# Calculated net spin moment per atom and density of states near the Fermi level of films with (001) faces that contain iron

The values below are net spin moment per atom and density of states near the Fermi level of 10 films with (001) faces that contain iron, computed with PBEsol as implemented in FLEUR MaX-R8.1.

| crystal | crystal structure | film | net moment per atom (μB) | DOS within 0.2 eV of the Fermi level (states/eV per atom) |
|---|---|---|---|---|
| Fe(001) | fcc | 10.2 Å | 1.50 | 1.49 |
| Fe2Si(001) | I4/mmm | 17.6 Å | 0.90 | 0.88 |
| Ta2Fe7(001) | – | 13 Å, Ta at the surface | 1.65 | 1.06 |
| FeCo(001) | – | 8 Å, Fe at the surface | 2.21 | 0.81 |
| FeNi(001) | – | 9 Å, Fe at the surface | 1.67 | 0.78 |
| Fe7Mo2(001) | – | 13 Å, Mo at the surface | 1.63 | 1.02 |
| FeB(001) | Cmcm | 5.9 Å | 0.72 | 0.79 |
| MnFeNi2(001) | – | 9 Å, Mn at the surface | 1.80 | 1.07 |
| Fe3NiB4(001) | – | 8 Å, Ni at the surface | 0.59 | 0.68 |
| FeNi2Ru(001) | – | 9 Å, Ru at the surface | 1.11 | 1.30 |

The data give no sign of a clear connection between density of states near the Fermi level and net spin moment per atom. In density of states near the Fermi level, FeNi(001) and FeB(001) are close, at 0.78 states/eV per atom and 0.79 states/eV per atom, yet in net spin moment per atom they are well apart, at 1.67 μB and 0.72 μB. The net spin moment per atom ranges from 0.59 μB for Fe3NiB4(001) to 2.21 μB for FeCo(001).